We calculated the substitution energy and change in volume per atom of 10 niobium-doped crystals that contain carbon with PBEsol, using VASP 6.6.1, and list them in the table.

```
crystal	crystal structure	defect	substitution energy (eV)	change in volume (%)
SiC	P6_3mc	Nb-doped, cell of 32 atoms	3.38	2.5
TiVCN	R3m	Nb-doped, cell of 28 atoms	1.14	1.2
HfTi2CN2	P3m1	Nb-doped, cell of 24 atoms	0.97	-0.8
ZrTa4C5	R-3m	Nb-doped, cell of 40 atoms	0.78	-0.7
TiSiC2	P3m1	Nb-doped, cell of 36 atoms	0.64	0.6
TiTaC	Imma	Nb-doped, cell of 24 atoms	0.33	0.3
ZrSiC2	R3m	Nb-doped, cell of 28 atoms	0.31	-1.2
Ta4CN	P-3m1	Nb-doped, cell of 24 atoms	0.10	0.1
MoC	WC type	Nb-doped, cell of 36 atoms	0.00	0.6
TiMoC2	R-3m	Nb-doped, cell of 28 atoms	-1.10	0.7
```

Of the crystals in the table, Nb-doped SiC has the largest change in volume per atom, at 2.5 %, while Nb-doped ZrSiC2 has the smallest, at −1.2 %. For these crystals, there is no evident connection between the substitution energy and the change in volume per atom. Here the defects carry no charge, and the energies refer to exchanging atoms with the pure elements.